# Calculated density of states near the Fermi level, lattice parameter a and Fermi velocity of crystals of space group R-3m that contain carbon

For each of 17 crystals of space group R-3m that contain carbon, the density of states near the Fermi level, lattice parameter a and Fermi velocity given in the table were obtained from PBE calculations carried out with CP2K.

| crystal | DOS within 0.2 eV of the Fermi level (states/eV per atom) | a (Å) | mean Fermi velocity (×10⁵ m/s) |
|---|---|---|---|
| V2CN | 0.56 | 2.9307 | 3.69 |
| TiVC2 | 0.42 | 2.9986 | 4.01 |
| VMoC2 | 0.58 | 3.0140 | 4.98 |
| Ti2CN | 0.34 | 3.0288 | 5.92 |
| Ti2CO | 0.43 | 3.0342 | 4.55 |
| Ti2SiC | 0.49 | 3.0578 | 3.96 |
| TaVC2 | 0.41 | 3.0736 | 4.85 |
| Ti2C | 0.63 | 3.0857 | 2.89 |
| Ta2C | 0.61 | 3.1105 | 3.77 |
| TiTaC2 | 0.30 | 3.1168 | 6.71 |
| TaWC2 | 0.37 | 3.1222 | 7.58 |
| ZrVC2 | 0.45 | 3.1382 | 3.97 |
| ZrMoC2 | 0.32 | 3.2010 | 4.99 |
| Nb2GeC | 0.62 | 3.2180 | 5.14 |
| ZrTaC2 | 0.28 | 3.2337 | 7.36 |
| ZrNbC2 | 0.32 | 3.2356 | 6.35 |
| Ta2CS | 0.34 | 3.2674 | 5.58 |

Crystals with a higher density of states near the Fermi level tend to have a lower Fermi velocity, although the trend is not without exceptions. An exception is Nb2GeC. Its density of states near the Fermi level (0.62 states/eV per atom) is higher than that of TiVC2 (0.42 states/eV per atom), yet its Fermi velocity, 5.14 ×10⁵ m/s, is higher than the 4.01 ×10⁵ m/s of TiVC2. In the sequence ZrVC2 0.45 states/eV per atom, ZrNbC2 0.32 states/eV per atom, ZrTaC2 0.28 states/eV per atom, only one element changes, descending one group of the periodic table, and each step lowers the density of states near the Fermi level. Among the crystals in the table, Ti2C has the highest density of states near the Fermi level, at 0.63 states/eV per atom, and ZrTaC2 has the lowest density of states near the Fermi level, at 0.28 states/eV per atom.